The following table gives calculated values for the surface energy, density of states near the Fermi level and work function of 7 films with (110) faces. All values come from PBEsol calculations performed in GPAW 26.7.0.

| crystal | crystal structure | film | surface energy (J/m²) | DOS within 0.2 eV of the Fermi level (states/eV per atom) | work function (eV) |
|---|---|---|---|---|---|
| TiAlRu2(110) | P4/mmm | 6.4 Å | 2.669 | 0.87 | 4.7 |
| TiAlCoNi(110) | P4mm | 6.2 Å | 1.827 | 0.70 | 4.5 |
| NiCuSe2S2(110) | P2/m | 8.7 Å | 0.302 | 0.59 | 5.0 |
| Al4Co3Ru(110) | P4/mmm | 8.1 Å | 2.456 | 0.89 | 4.9 |
| LiMg(110) | CsCl type | 14.5 Å | 0.735 | 0.51 | 3.7 |
| LiMgPtSn(110) | F-43m | 4.5 Å | 1.033 | 0.46 | 3.9 |
| Ga2Pt(110) | antifluorite | 6.3 Å | 1.210 | 0.64 | 4.7 |

- At the upper end of the range of surface energies stands TiAlRu2(110) with 2.669 J/m², and at the lower end NiCuSe2S2(110) with 0.302 J/m².
- As a rule, those crystals whose density of states near the Fermi level is higher also have a surface energy that is higher.
- Not every pair follows the trend. NiCuSe2S2(110), whose density of states near the Fermi level is higher than that of LiMgPtSn(110) (0.59 states/eV per atom versus 0.46 states/eV per atom), has a surface energy of 0.302 J/m², which is lower than the 1.033 J/m² found for LiMgPtSn(110).
- Averaged over the 3 crystals that contain aluminium, the surface energy is 2.317 J/m². For the remaining crystals the average is 0.820 J/m².